**Gap between filled and empty levels and defect formation energy of point defects in crystals that contain scandium**

The table holds the gap between filled and empty levels and defect formation energy of 11 point defects in crystals that contain scandium. All values are my own calculations with PBEsol, run in VASP.

```
crystal	crystal structure	defect	gap between filled and empty levels (eV)	defect formation energy (eV)
ScSbTe2Se	–	Se-on-Sb antisite, sheet, cell of 35 atoms	0.00	1.022
ScAlN2	Pmmm	Sc vacancy, +1.6% biaxial strain in the (100) plane, cell of 63 atoms	0.00	9.075
YScAlN3	P3m1	Al-on-Y antisite, cell of 24 atoms	0.61	1.475
Sc6InN7	C2/m	N vacancy (site 2 of 4), cell of 27 atoms	0.00	2.311
ScGaInN3	P3m1	N interstitial, cell of 25 atoms	0.00	2.961
Cs2ScCoBr6	P-3m1	Cs interstitial, cell of 31 atoms	0.18	1.074
ScAl2InN4	I-4	N vacancy, cell of 31 atoms	0.00	3.752
YSc2N3	P4/mmm	Y-on-Sc antisite (site 2 of 3), cell of 48 atoms	0.00	0.423
ScAl3Ga2N6	Cm	Sc-on-Ga antisite (site 1 of 2), cell of 36 atoms	3.27	-2.025
YSc2In2N5	C2/m	In-on-Sc antisite, cell of 30 atoms	1.74	4.401
YSc2InN4	R3m	In-on-Y antisite, cell of 32 atoms	0.82	3.827
```

The gap between filled and empty levels and the defect formation energy appear unrelated here. Of all entries, the Sc vacancy in ScAlN2 comes out with the highest defect formation energy (9.075 eV), while the Sc-on-Ga antisite in ScAl3Ga2N6 has the lowest (-2.025 eV).

The defects are neutral, and their energies are for atoms exchanged with the pure elements.